The following table collects the lattice parameter a, effective electron mass and effective hole mass for 6 crystals of space group Immm that contain nitrogen. Every entry comes from a calculation with PBEsol in VASP.

\begin{tabular}{lrrr}
\hline
crystal & a (Å) & electron mass (mₑ) & hole mass (mₑ) \\
\hline
YSc2Al2N5 & 3.1040 & 0.3 & 0.4 \\
ScIn2N3 & 3.2559 & 0.1 & 0.4 \\
YAl4N5 & 2.9502 & 0.4 & 0.4 \\
Sc4InN5 & 3.1975 & 0.3 & 0.5 \\
Sc5In2N7 & 3.2115 & 0.3 & 0.5 \\
Y4InN5 & 3.4174 & 0.3 & 0.5 \\
\hline
\end{tabular}

The largest lattice parameter a in the table belongs to Y4InN5 (3.4174 Å). The smallest belongs to YAl4N5 (2.9502 Å). In most rows, the lattice parameter a is smaller when the effective electron mass is larger. This is a tendency rather than a strict rule. Compare Y4InN5 and ScIn2N3. Y4InN5 has the larger effective electron mass, 0.3 mₑ against 0.1 mₑ. But its lattice parameter a, 3.4174 Å, is larger than the 3.2559 Å of ScIn2N3.